# Density of states near the Fermi level, density and Fermi velocity for crystals that contain germanium: calculated values

We computed density of states near the Fermi level, density and Fermi velocity with PBE in Quantum ESPRESSO 7.5 for 8 crystals that contain germanium, and the table gives the results. The mean atomic mass simply comes from the formula and is not an output of the calculations.

```
crystal    structure  DOS within 0.2 eV of the Fermi level (states/eV per atom)  density (g/cm³)  mean Fermi velocity (×10⁵ m/s)  mean atomic mass (u)
Co2PtGe      Heusler                                                       1.14             12.3                            2.54                 96.39
GeSnPbC         Pmm2                                                       0.37              7.0                            6.02                102.64
PdGe     zinc blende                                                       0.49              6.6                            8.80                 89.53
La2CdGe         Amm2                                                       1.13              6.5                            2.00                115.72
GeTe         WC type                                                       0.42              6.1                            7.33                100.11
CoGe     zinc blende                                                       0.67              6.0                            4.83                 65.78
TiGe       rock salt                                                       0.32              5.7                            3.50                 60.25
CaGe            Cmcm                                                       0.43              3.7                            4.31                 56.35
```

For the density, the extremes are Co2PtGe (12.3 g/cm³) and CaGe (3.7 g/cm³). On the whole, the mean atomic mass follows the density: a crystal with a higher density usually has a higher mean atomic mass. The tendency does not hold for Co2PtGe compared with La2CdGe. Although the density of Co2PtGe is higher, at 12.3 g/cm³ against 6.5 g/cm³, its mean atomic mass of 96.39 u is lower than the 115.72 u of La2CdGe. La2CdGe has heavier atoms than Co2PtGe, yet it is less dense. That is because its atoms take up more room: 29.46 Å³ per atom compared with 13.02 Å³. Likewise, when we compare PdGe with GeTe, we see a higher density for PdGe (6.6 g/cm³ vs. 6.1 g/cm³) together with a lower mean atomic mass (89.53 u vs. 100.11 u). Although the atoms of GeTe are heavier than those of PdGe, GeTe is the less dense of the two. This comes down to volume per atom: 27.41 Å³ for GeTe against 22.42 Å³ for PdGe. The density hardly separates GeTe (6.1 g/cm³) from CoGe (6.0 g/cm³), while the mean atomic mass does: 100.11 u for GeTe, 65.78 u for CoGe. With PBE, volumes usually come out a little too large, so densities come out a little too low.